## Band gap and lattice parameter a of crystals of space group Pmm2 that contain oxygen

We calculate the band gap and lattice parameter a of 9 crystals of space group Pmm2 that contain oxygen with LDA, using SIESTA 5.4.2, and collect the results below. The formula alone sets the mean atomic mass, so this column is not a calculated result.

```
crystal    band gap (eV)  mean atomic mass (u)  a (Å)
MgGeI2O2             0.0                  63.8  3.481
CdGeBr2O2            0.0                  62.8  3.397
KGaSO                0.0                  39.2  3.257
KGaSeO               0.0                  50.9  3.300
Nb2O5                1.2                  38.0  3.793
TaSn2BiO6            1.4                  72.3  3.843
BaSrTi2O6            1.8                  41.7  3.900
In2BrClO2            2.0                  62.8  3.568
LiZr2BiO6            2.3                  49.4  4.005
```

In general, where the band gap is larger, the lattice parameter a is larger too. One exception is In2BrClO2 compared with TaSn2BiO6. Its band gap is larger (2.0 eV against 1.4 eV), while its lattice parameter a is smaller (3.568 Å against 3.843 Å). The band gaps here come from LDA, which usually gives values smaller than measured ones.